Distance to the site's neighbours and change in volume per atom across point defects in crystals that contain nitrogen

Below are the distance to the site's neighbours and change in volume per atom of 13 point defects in crystals that contain nitrogen, each calculated with r2SCAN using VASP 6.6.1.

| crystal | crystal structure | defect | mean distance to neighbours (Å) | change in volume (%) |
|---|---|---|---|---|
| Zr4TiN5 | R-3m | 20% S | 2.66 | 9.5 |
| Hf3N4 | I-43d | 8.33% Pd | 2.39 | 0.4 |
| In3P2N | Pm | O-doped, cell of 24 atoms | 2.32 | 1.0 |
| Ti2CN | R-3m | 25% P | 2.30 | 7.4 |
| Ti2InN | P6_3/mmc | S-doped, cell of 32 atoms | 2.29 | 3.1 |
| Hf2Ti2AlN3 | P6_3/mmc | 8.33% Zr | 2.27 | 0.2 |
| MgGeN2 | R-3m | In-doped, cell of 28 atoms | 2.25 | 4.1 |
| ZrTiCN | P4mm | 25% V | 2.25 | -4.2 |
| ZrTi2CN2 | P3m1 | 25% B | 2.24 | 3.2 |
| HfN | rock salt | 25% Li | 2.22 | -4.6 |
| Si3Ge3N8 | C2 | Bi-doped, cell of 28 atoms | 2.17 | 6.3 |
| Sc3AlN4 | R-3m | Si-doped, cell of 32 atoms | 2.04 | -1.0 |
| H4NF | P6_3mc | C-doped, cell of 36 atoms | 1.24 | 7.9 |

I find no clear link between the change in volume per atom and the distance to the site's neighbours for these crystals. Mean change in volume per atom: -1.3 % for the 3 crystals that contain hafnium, 3.7 % for all others.